Below are band gap on the k-point mesh and maximum atomic spin moment of 11 crystals that contain oxygen, calculated with r2SCAN using VASP. Relaxation was done separately, with PBE+U. Gaps under 0.1 eV are given as zero.

| crystal | structure | gap on the k-point mesh (eV) | max. spin moment of an atom (μB) |
|---|---|---|---|
| Sr2TaNiO6 | Fm-3m | 0.00 | 1.11 |
| La3TiCr5O14 | P321 | 0.77 | 2.85 |
| CrNi4Ag5O10 | P-1 | 0.00 | 2.99 |
| Na2Mn3RuO8 | P6_3mc | 0.00 | 3.85 |
| V4Sn2O9F2 | C2/m | 0.00 | 1.16 |
| Mn3PtO7 | P2_1/m | 0.00 | 3.52 |
| NiSeO3 | Pnma | 2.51 | 1.67 |
| CsFePO4 | Pna2_1 | 1.03 | 3.60 |
| Cr4Co3AgO12 | Im-3 | 0.00 | 2.65 |
| Na3Ti7FeO17 | Cm | 1.45 | 4.12 |
| Rb2VGe3O9 | P6_3/m | 0.61 | 0.98 |

In this set, the band gap on the k-point mesh shows no clear trend with the maximum atomic spin moment. Na3Ti7FeO17 tops the table in maximum atomic spin moment with 4.12 μB, while Rb2VGe3O9 sits at the bottom with 0.98 μB.